Densities of states near the Fermi level in a set of crystals with the cubic perovskite structure

Below are the densities of states near the Fermi level of 6 crystals with the cubic perovskite structure. They were calculated with AM05. The program was Quantum ESPRESSO. Before these calculations, the structures were relaxed with another method. That method was PBEsol. Mean atomic mass comes directly from the formula. The calculations do not produce it.

```
crystal	DOS within 0.2 eV of the Fermi level (states/eV per atom)	mean atomic mass (u)
LaFeS3	0.75	58.2
LaFeO3	0.48	48.6
SrRuO3	0.69	47.3
LaTiO3	0.38	47.0
SrNbO3	0.23	45.7
ScFeS3	0.92	39.4
```

No crystal in the table has a density of states near the Fermi level above that of ScFeS3, which is 0.92 states/eV per atom. None has a density of states near the Fermi level below that of SrNbO3, which is 0.23 states/eV per atom. Knowing the mean atomic mass of a crystal here says little about its density of states near the Fermi level. 3 crystals in the table contain iron. Their mean density of states near the Fermi level is 0.72 states/eV per atom. The mean for the other crystals is 0.43 states/eV per atom. SrRuO3 has a mean atomic mass of 47.3 u, close to the 47.0 u of LaTiO3. Its density of states near the Fermi level of 0.69 states/eV per atom is clearly apart from the 0.38 states/eV per atom of LaTiO3.